**Calculated elastic constant C12 and formation energy of crystals that contain gold**

Set: 6 crystals that contain gold. Quantities: elastic constant C12 and formation energy. Source: PBEsol calculations in GPAW.

<table>
<tr><th>crystal</th><th>structure</th><th>C12 (GPa)</th><th>formation energy (eV/atom)</th></tr>
<tr><td>CrAu3</td><td>Cu3Au type</td><td>156.22</td><td>0.10</td></tr>
<tr><td>NiAu3</td><td>Cu3Au type</td><td>171.30</td><td>0.10</td></tr>
<tr><td>Ga2FeAu</td><td>P4/mmm</td><td>102.92</td><td>−0.12</td></tr>
<tr><td>LiAu3</td><td>Cu3Au type</td><td>113.46</td><td>−0.36</td></tr>
<tr><td>NaAuTe</td><td>P6_3/mmc</td><td>70.66</td><td>−0.50</td></tr>
<tr><td>LuAuSn</td><td>half-Heusler</td><td>71.26</td><td>−0.85</td></tr>
</table>

In most cases, where the elastic constant C12 is higher, the formation energy is higher. The trend fails for LiAu3 against Ga2FeAu. Elastic constant C12: 113.46 GPa and 102.92 GPa. Formation energy: −0.36 eV/atom and −0.12 eV/atom. The formation energy of LiAu3 is lower despite the higher elastic constant C12.